## Table of elastic constant C12, elastic constant C44 and volume per atom for crystals that contain cadmium

Below are the elastic constant C12, elastic constant C44 and volume per atom of 9 crystals that contain cadmium, all computed with MACE-MPA-0 using MACE.

| crystal | structure | C12 (GPa) | C44 (GPa) | volume per atom (Å³) |
|---|---|---|---|---|
| CdCuO2 | R3m | 85.4 | 11.51 | 14.24 |
| HfTiCd2O6 | R3 | 116.7 | 32.88 | 13.17 |
| Cd7Se5S2 | R-3m | 42.3 | 29.09 | 22.85 |
| CdNi2O4 | spinel | 174.1 | 82.64 | 11.33 |
| Cd2Bi2O7 | Fd-3m | 64.5 | 49.68 | 14.54 |
| ZnCd2HgO4 | P3m1 | 73.0 | 12.79 | 16.17 |
| CdCu5O6 | P3m1 | 117.0 | 12.12 | 12.36 |
| Cd2Sb2O7 | Fd-3m | 95.3 | 82.61 | 12.87 |
| MgCdO2 | P3m1 | 65.8 | 23.67 | 14.51 |

Where the volume per atom is larger, the elastic constant C12 is usually lower. One exception is HfTiCd2O6 compared with Cd2Sb2O7: a larger volume per atom (13.17 Å³ against 12.87 Å³), but a higher elastic constant C12 (116.7 GPa against 95.3 GPa). Cd7Se5S2 has the largest volume per atom in the table, 22.85 Å³, and CdNi2O4 the smallest volume per atom, 11.33 Å³.